**Calculated distance to the site's neighbours, maximum gap near the Fermi level and change in volume per atom of point defects in crystals that contain silicon**

The following table brings together 8 point defects in crystals that contain silicon, with distance to the site's neighbours, maximum gap near the Fermi level and change in volume per atom for each, as calculated with PBEsol in the unnamed program.

| crystal | crystal structure | defect | mean distance to neighbours (Å) | max. gap near the Fermi level (eV) | change in volume (%) |
|---|---|---|---|---|---|
| BaSi2 | Pnma | O-doped, cell of 24 atoms | 1.95 | 0.590 | -0.840 |
| ZrSiO4 | I4_1/a | 6.25% N | 1.73 | 2.814 | 0.825 |
| CdCu2SiTe4 | I-42m | As-doped, cell of 32 atoms | 2.41 | 0.392 | -1.530 |
| Si5SnC6 | Cm | Sb-doped, cell of 48 atoms | 2.06 | 0.902 | -0.222 |
| TiSiO4 | C2 | 4.17% N | 1.79 | 2.640 | 0.361 |
| Y2Si2O7 | C2/m | 25% Sc | 2.13 | 4.803 | -3.247 |
| SiGeO4 | C2 | Sb-doped, cell of 36 atoms | 1.98 | 1.945 | 1.460 |
| Si3N4 | I-43d | 16.7% Al | 1.84 | 3.913 | 3.099 |

- In most cases, the crystals with the larger distance to the site's neighbours turn out to be the ones with the smaller change in volume per atom.
- The comparison between Sb-doped SiGeO4 and TiSiO4 with 4.17% N breaks the pattern. The distance to the site's neighbours is 1.98 Å for Sb-doped SiGeO4 and 1.79 Å for TiSiO4 with 4.17% N, but the change in volume per atom of Sb-doped SiGeO4, 1.460 %, is larger than the 0.361 % found for TiSiO4 with 4.17% N.
- Likewise, the distance to the site's neighbours of Si3N4 with 16.7% Al is larger than that of ZrSiO4 with 6.25% N, 1.84 Å against 1.73 Å, and still its change in volume per atom is larger, with 3.099 % for Si3N4 with 16.7% Al compared with 0.825 % for ZrSiO4 with 6.25% N.
- Of all the crystals listed, Si3N4 with 16.7% Al has the largest change in volume per atom, namely 3.099 %, and Y2Si2O7 with 25% Sc the smallest, namely -3.247 %.